For 12 films with (111) faces, the table gives the surface energy and mean nearest-neighbour distance. The calculations used MEAM as implemented in LAMMPS 22 Jul 2025.

\begin{tabular}{lrrrr}
\hline
crystal & crystal structure & film & surface energy (J/m²) & mean nearest-neighbour distance (Å) \\
\hline
Cu(111) & fcc & 12.6 Å & 1.17 & 2.5249 \\
CoCu3(111) & Cu3Au type & 4.1 Å & 1.27 & 2.4588 \\
Cu3Pt(111) & Cu3Au type & 10.8 Å & 1.38 & 2.5807 \\
Ni3Pd(111) & Cu3Au type & 6.3 Å & 1.50 & 2.5297 \\
Pt(111) & fcc & 11.4 Å & 1.71 & 2.7697 \\
FePd3(111) & Cu3Au type & 6.7 Å & 1.78 & 2.6981 \\
Co(111) & fcc & 8.1 Å & 1.92 & 2.4559 \\
Ti(111) & fcc & 4.7 Å & 2.05 & 2.9225 \\
TiCo3(111) & Cu3Au type & 10.2 Å & 2.35 & 2.4790 \\
Ti2Ni(111) & antifluorite & 16.9 Å & 2.43 & 2.4309 \\
Fe(111) & bcc & 6.6 Å & 2.58 & 2.3966 \\
Ir(111) & fcc & 11.2 Å & 2.84 & 2.7153 \\
\hline
\end{tabular}

The surface energy shows no clear trend with the mean nearest-neighbour distance. Although CoCu3(111) and TiCo3(111) have similar mean nearest-neighbour distances, 2.4588 Å and 2.4790 Å, their surface energies of 1.27 J/m² and 2.35 J/m² are clearly different. Ti(111) has the largest mean nearest-neighbour distance, at 2.9225 Å, and Fe(111) the smallest, at 2.3966 Å.